**Volume per atom, elastic constant C33 and Young's modulus of crystals of space group P6_3/mmc that contain arsenic, calculated values**

For 13 crystals of space group P6_3/mmc that contain arsenic, we calculated the volume per atom, elastic constant C33 and Young's modulus with PET-OMAD-S, using UPET. The results are given below.

| crystal | volume per atom (Å³) | C33 (GPa) | Young's modulus (GPa) |
|---|---|---|---|
| Nb2AsC | 14.1 | 346 | 295.54 |
| Nb2BAs | 14.6 | 317 | 279.56 |
| Ag3As | 18.2 | 159 | 35.65 |
| SrAl2As2 | 24.4 | 105 | 96.23 |
| Li3As | 15.7 | 95 | 69.79 |
| BaAuAs | 26.7 | 69 | 78.83 |
| BaAgAs | 26.9 | 59 | 73.29 |
| BaLiAs | 26.5 | 54 | 62.89 |
| Na3As | 24.9 | 52 | 34.60 |
| KZnAs | 25.8 | 44 | 57.03 |
| K3As | 36.5 | 30 | 16.89 |
| Rb3As | 41.8 | 26 | 13.03 |
| KHgAs | 29.4 | 26 | 43.44 |

The Young's modulus mostly increases together with the elastic constant C33. Compared with BaAgAs, Ag3As has a higher elastic constant C33 (159 GPa against 59 GPa) but a lower Young's modulus (35.65 GPa against 73.29 GPa), contrary to the trend.